## Calculated net spin moment per atom and density of states near the Fermi level of crystals of three elements

For 8 crystals of three elements, the net spin moment per atom and density of states near the Fermi level were calculated with SCAN in VASP 6.6.1. The results follow.

| crystal | net moment per atom (μB) | DOS within 0.2 eV of the Fermi level (states/eV per atom) |
|---|---|---|
| LaFeO3 (cubic perovskite) | 0.9 | 0.3 |
| Cr4CN3 (Pm-3m) | 1.3 | 0.4 |
| LaCrGe3 (P6_3/mmc) | 0.3 | 0.4 |
| Ti2MnOs (Heusler) | 0.1 | 0.5 |
| Cr3GaP (Pm-3m) | 1.7 | 0.7 |
| CoNiCu (I4mm) | 0.8 | 0.7 |
| Ti4CrN5 (R-3m) | 0.0 | 0.7 |
| TiCo4W (F-43m) | 1.1 | 0.8 |

TiCo4W shows the highest density of states near the Fermi level of the set, 0.8 states/eV per atom, and LaFeO3 the lowest, 0.3 states/eV per atom. The data give no clear trend of density of states near the Fermi level with net spin moment per atom. For the 3 entries that contain titanium, the mean density of states near the Fermi level comes to 0.7 states/eV per atom. For the rest it is 0.5 states/eV per atom.